## Change in volume per atom, distance to the site's neighbours and maximum gap near the Fermi level of point defects in crystals that contain gallium

Calculations with r2SCAN, performed in the unnamed code, provide the change in volume per atom, distance to the site's neighbours and maximum gap near the Fermi level of the 8 point defects in crystals that contain gallium tabulated below.

```
crystal,crystal structure,defect,change in volume (%),mean distance to neighbours (Å),max. gap near the Fermi level (eV)
GaCdSbS,R3m,"Ge-doped, cell of 28 atoms",0.885,2.5909,0.458
AlGa2In2P5,Cm,"Se-doped, cell of 30 atoms",1.324,2.5664,1.741
GaAlP2,P3m1,"Mg-doped, cell of 36 atoms",0.895,2.4915,1.856
Al5GaAs6,Pmm2,"S-doped, cell of 48 atoms",-0.430,2.4757,1.775
GaN,wurtzite,"As-doped, cell of 36 atoms",1.604,2.1506,1.294
AlGaIn2O6,P-6m2,"Zn-doped, cell of 30 atoms",-1.497,2.1071,2.438
Sc2AlGaO6,Cm,12.5% Mg,-0.295,1.9537,2.936
Al2GaInN4,P-42m,"Ge-doped, +1% biaxial strain in the (001) plane, cell of 32 atoms",0.512,1.9155,2.223
```

In general, the distance to the site's neighbours is smaller where the maximum gap near the Fermi level is larger. The trend does not hold for all pairs. The maximum gap near the Fermi level of Mg-doped GaAlP2 is larger than that of As-doped GaN (1.856 eV against 1.294 eV), but its distance to the site's neighbours is larger (2.4915 Å against 2.1506 Å). Among the entries, Sc2AlGaO6 with 12.5% Mg has the largest maximum gap near the Fermi level, at 2.936 eV, and Ge-doped GaCdSbS has the smallest maximum gap near the Fermi level, at 0.458 eV.